Calculated densities of states near the Fermi level of crystals of space group R3m

The table below lists the densities of states near the Fermi level of 15 crystals of space group R3m, calculated with PBE in GPAW. The crystal structures used in these calculations had previously been relaxed with PBEsol. It should be kept in mind that the mean atomic mass follows from the formula and is therefore not an outcome of the calculations.

```
crystal     DOS within 0.2 eV of the Fermi level (states/eV per atom)  mean atomic mass (u)
SrAg4BiSb                                                       0.189                 121.4
Si3C                                                            0.229                  24.1
Li4ZnAg2Ge                                                      0.256                  47.7
SrTiNi2Sb2                                                      0.273                  82.7
TaGe2B                                                          0.298                  84.3
Li4ZnRh2Pb                                                      0.317                  63.3
Al2Cd4AuIr                                                      0.360                 111.6
In3Au2Sb                                                        0.362                 143.4
Al2Cd4CuIr                                                      0.375                  94.9
HgSnTeSe                                                        0.393                 131.5
AlNi2AuSb2                                                      0.402                  97.5
CaScAgN2                                                        0.536                  44.2
TiMoN2                                                          0.549                  43.0
CoAuSi2As2                                                      0.589                  77.0
Cs2WI3Br3                                                       1.163                 118.9
```

There is no evident relation in this table between the density of states near the Fermi level of a crystal and its mean atomic mass.